The table below holds calculated values of band gap, Poisson's ratio and volume per atom for 9 crystals with the cubic perovskite structure that contain oxygen. All of them come from revPBE runs in SIESTA.

```
crystal  band gap (eV)  Poisson's ratio  volume per atom (Å³)
BaZrO3            3.08           0.2354                15.368
CaSiO3            3.03           0.2007                 9.629
LaScO3            2.88           0.2460                13.768
BaTaO3            0.00           0.2715                14.210
GeSiO3            2.58           0.2457                 9.598
SnSiO3            0.53           0.2527                10.446
ScGaO3            0.00           0.4006                13.780
SiPbO3            0.95           0.2444                10.786
ScInO3            0.00           0.3451                13.665
```

Of all entries, ScGaO3 reaches the highest Poisson's ratio (0.4006), while CaSiO3 stays at the lowest (0.2007). Crystals with a higher Poisson's ratio mostly have a smaller band gap.

LaScO3 and SiPbO3 go against this tendency: LaScO3 has the higher Poisson's ratio (0.2460 against 0.2444), yet its band gap is larger (2.88 eV against 0.95 eV). Nearly equal Poisson's ratios, 0.2457 for GeSiO3 and 0.2444 for SiPbO3, come with band gaps that differ clearly, 2.58 eV and 0.95 eV. Averaged over the 3 crystals that contain scandium, the Poisson's ratio is 0.3306. The remaining crystals average 0.2417.

revPBE usually gives band gaps smaller than the measured values.